The table below lists the energy above the bulk and density of states near the Fermi level of 19 sheets that contain tantalum, calculated with r2SCAN+D3(BJ) in GPAW.

```
crystal,form,energy above the bulk (J/m²),DOS within 0.2 eV of the Fermi level (states/eV per atom)
TaWTe2S2,2 layers,0.53,0.54
TaWS4,2 layers,0.52,0.38
TaWMoS6,2 layers,0.50,0.29
TaMoS4,2 layers,0.49,0.40
TaS2,5 layers,0.48,0.52
TaWMo2S8,single layer,0.47,0.23
TaMoSe2S2,2 layers,0.46,0.48
TaSeS,4 layers,0.46,0.76
TaNbPdS6,2 layers,0.45,0.12
Ta2PdSe6,2 layers,0.44,0.13
TaPtTe5,2 layers,0.41,0.24
HfTaSe2S2,2 layers,0.41,0.36
HfTaTe4,4 layers,0.41,0.47
HfTaTe2S2,single layer,0.40,0.50
ZrHfTaS6,2 layers,0.39,0.33
TiTaSnS6,2 layers,0.36,0.20
TaSnSeS3,2 layers,0.34,0.39
TaSnS4,single layer,0.34,0.42
TaSnSe2S2,single layer,0.32,0.38
```

Across the table, the density of states near the Fermi level does not follow the energy above the bulk in any obvious way.